Calculated volume per atom and maximum zone-centre phonon frequency without LO shift for crystals that contain magnesium

PBE+D4 calculations with VASP were performed for 7 crystals that contain magnesium, and the resulting volume per atom and maximum zone-centre phonon frequency without LO shift are given in the table.

```
crystal  structure  volume per atom (Å³)  max. phonon at Γ, no LO shift (cm⁻¹)
MgAg     CsCl type                  17.9                                   209
MgZn       WC type                  18.1                                   258
MgI2     CdI2 type                  33.7                                   265
MgI2          R-3m                  33.8                                   266
MgBr2    CdI2 type                  26.7                                   302
MgCl2    CdI2 type                  22.3                                   348
Li2MgO2      P-3m1                   8.6                                   609
```

The maximum zone-centre phonon frequencies without LO shift are not ordered in any evident manner by the volumes per atom.